# Defect formation energy, outward shift of the neighbours and maximum shift of a host atom across a set of point defects in crystals that contain calcium

We take 8 point defects in crystals that contain calcium and compare their defect formation energy, outward shift of the neighbours and maximum shift of a host atom, calculated with MACE-MPA-0+D3(BJ) using MACE 0.3.16.

| crystal | crystal structure | defect | defect formation energy (eV) | mean outward shift of neighbours (Å) | max. shift of a host atom (Å) |
|---|---|---|---|---|---|
| CaCdO2 | P4/mmm | Cd-on-Ca antisite, cell of 32 atoms | 4.117 | 0.0 | 0.02 |
| CaF2 | I4/mmm | F vacancy, +1.5% biaxial strain in the (001) plane, cell of 23 atoms | 0.521 | 0.0 | 0.08 |
| CaCl2 | fluorite | Ca vacancy, cell of 23 atoms | 0.814 | 0.1 | 0.05 |
| BaCa2PbO | P4/mmm | Pb vacancy, cell of 29 atoms | 2.598 | 0.1 | 0.34 |
| CaS | I4/mmm | Ca vacancy, −1.5% biaxial strain in the (001) plane, cell of 31 atoms | 6.677 | 0.1 | 0.08 |
| CaTiSiO5 | C2/c | Ti-on-Si antisite, cell of 32 atoms | 0.054 | 0.2 | 0.18 |
| CaRu2O6 | P-31m | Ca-on-Ru antisite, cell of 27 atoms | -3.332 | 0.3 | 0.31 |
| CaZn5O6 | P3m1 | Zn vacancy (site 3 of 5), cell of 35 atoms | 4.811 | 0.5 | 1.18 |

Crystals with a larger maximum shift of a host atom tend to have a larger outward shift of the neighbours as well, though not in every case. Compare the Pb vacancy in BaCa2PbO and the Ti-on-Si antisite in CaTiSiO5. The maximum shift of a host atom of the Pb vacancy in BaCa2PbO is larger (0.34 Å against 0.18 Å), but its outward shift of the neighbours is smaller (0.1 Å against 0.2 Å). The Zn vacancy in CaZn5O6 has the largest maximum shift of a host atom in the table, 1.18 Å, while the Cd-on-Ca antisite in CaCdO2 has the smallest, 0.02 Å.

We treat the defects as neutral, with energies for atoms exchanged with the pure elements.